### Crystals of space group Im-3m: minimum optical phonon frequency and elastic constant C11

For 7 crystals of space group Im-3m, minimum optical phonon frequency and elastic constant C11 were computed at the MACE-MPA-0 level with MACE, as listed below.

| crystal | min. optical phonon at Γ (cm⁻¹) | C11 (GPa) |
|---|---|---|
| Ti3AlNi4 | -65 | 147 |
| Ti3AlRh4 | 53 | 171 |
| Mn3AlIr4 | 85 | 292 |
| Ti3AlCo4 | 125 | 216 |
| Mn3FeNi12 | 136 | 287 |
| V7Rh | 138 | 301 |
| NbMo7 | 152 | 517 |

The minimum optical phonon frequency is highest for NbMo7 at 152 cm⁻¹ and lowest for Ti3AlNi4 at -65 cm⁻¹. Where the minimum optical phonon frequency is higher, the elastic constant C11 is usually higher too.

Compare Ti3AlCo4 with Mn3AlIr4: minimum optical phonon frequency 125 cm⁻¹ and 85 cm⁻¹, elastic constant C11 216 GPa and 292 GPa. Here the higher minimum optical phonon frequency comes with the lower elastic constant C11. For the remaining entries the mean minimum optical phonon frequency is 142 cm⁻¹, against 50 cm⁻¹ for the 4 that contain aluminium. A negative frequency in this table is an imaginary frequency. It shows that the crystal is not stable in the structure used here.